The table lists the density and formation energy of 17 crystals of space group R3m that contain sulfur, calculated with PBE+D3(BJ) in VASP 6.6.1.

```
crystal     density (g/cm³)  formation energy (eV/atom)
TaWS4                   7.6                       -1.05
Sb4Te3S3                5.9                       -0.24
TiZnPbS4                4.8                       -0.81
ReMoS4                  6.7                       -0.68
ReWSe2S2                8.9                       -0.48
GaIn3Se2S2              5.0                       -0.54
ZnSiS3                  3.4                       -0.56
PtWS4                   7.8                       -0.35
AlAuTeS                 6.3                       -0.32
Nb2TeSeS2               6.1                       -0.90
Bi4Te3S3                7.5                       -0.36
K4PbCS                  2.8                        0.01
As4Te3S3                5.6                       -0.11
InAuTeS                 7.0                       -0.17
Nb3MoS8                 4.8                       -1.12
NbWTe2S2                7.9                       -0.62
ZnSiPbS4                4.6                       -0.44
```

At 8.9 g/cm³, the density of ReWSe2S2 is the highest in the table. That of K4PbCS, 2.8 g/cm³, is the lowest. No consistent trend connects the density with the formation energy in the table.